# Band gap, density and effective electron mass of crystals that contain sulfur

For 13 crystals that contain sulfur, we calculated band gap, density and effective electron mass with HSE06 in the unnamed code. The results are in the table.

```
crystal	structure	band gap (eV)	density (g/cm³)	electron mass (mₑ)
Hg3PbS4	P-43m	1.19	6.9	0.42
La4TeSO4	Cmmm	3.27	6.1	0.55
Zn2HgS3	I2_12_12_1	1.18	6.0	0.14
Zn2HgS3	P1	1.64	6.0	0.19
Cu2HgSiTeSeS2	Cm	1.18	5.8	0.17
Cu2HgSiSe2S2	Fmm2	1.36	5.7	0.17
YCuSO	P4/nmm	2.68	5.5	0.34
GaAg2BSe2S2	C2	2.31	5.3	0.18
AlGaCu2SeS3	P1	2.38	4.2	0.21
ZnS	zinc blende	3.30	4.1	0.20
MgCdS2	P3m1	3.02	3.5	0.22
Li2GaInS4	I-4	3.69	3.2	0.33
Cu4SeC4S3N4	R3m	3.40	3.0	0.50
```

- Crystals with a higher density mostly have a smaller band gap.
- La4TeSO4 is an exception. Its density is higher than that of Cu2HgSiSe2S2 (6.1 g/cm³ against 5.7 g/cm³), but its band gap is larger (3.27 eV against 1.36 eV).
- The 5 crystals that contain mercury have a mean density of 6.1 g/cm³. For the others, the mean is 4.4 g/cm³.
- Across the table, the density ranges from 3.0 g/cm³ for Cu4SeC4S3N4 to 6.9 g/cm³ for Hg3PbS4.